Calculated densities of crystals that contain silicon

This table gives calculated densities for 9 crystals that contain silicon. The method is rev-vdW-DF2, and the calculations were done in CP2K. The mean atomic mass is not a calculated result. It follows from the chemical formula.

```
crystal             mean atomic mass (u)  density (g/cm³)
Si3Ge (P3m1)                        39.2            3.080
TaSi5Ge3C3 (P3m1)                   47.9            5.227
Si4GePb2C5 (P3m1)                   55.0            6.207
ZrTiSi (P-62m)                      55.7            5.280
Si6Ge2Sn3C (Cm)                     56.8            4.200
Ta2Mo2Si7Ge (P4mm)                  68.6            7.888
Ru2SiGe (Heusler)                   75.7            9.373
Ta3Si2Ge4 (C2)                      98.8           10.305
HfTa3Si2Ge2 (Pm)                   115.3           11.578
```

The density is highest for HfTa3Si2Ge2, at 11.578 g/cm³, and lowest for Si3Ge, at 3.080 g/cm³. Where the density is higher, the mean atomic mass is mostly higher too. Compare Si4GePb2C5 with Si6Ge2Sn3C. With 6.207 g/cm³ against 4.200 g/cm³, Si4GePb2C5 has the higher density. Its mean atomic mass, however, is lower, at 55.0 u against 56.8 u. The volume per atom explains the difference. For Si6Ge2Sn3C it is 22.465 Å³, for Si4GePb2C5 it is 14.702 Å³. That is enough to make Si6Ge2Sn3C the less dense crystal, even with its heavier atoms. Crystals that contain tantalum, 4 in all, average 8.749 g/cm³ in density, against 5.628 g/cm³ for the rest.